Here I report calculated mean nearest-neighbour distance and elastic constant C11 for 13 crystals of the CsCl type. All values come from AM05 calculations carried out in VASP 6.6.1.

```
crystal,mean nearest-neighbour distance (Å),C11 (GPa)
LiCu,2.52,41.49
CdCu,2.72,118.77
CuAg,2.63,133.43
ZnCu,2.52,141.51
AuPd,2.73,191.42
CuPd,2.56,205.59
AlNi,2.48,226.55
ScRu,2.74,253.28
AlIr,2.59,335.79
TiRu,2.63,453.03
TiOs,2.65,501.37
WMo,2.72,530.49
OsSi,2.54,641.57
```

The elastic constant C11 does not follow the mean nearest-neighbour distance in any clear way here. For AuPd and WMo, the elastic constants C11 (191.42 GPa and 530.49 GPa) differ clearly, although the mean nearest-neighbour distances (2.73 Å and 2.72 Å) are nearly the same.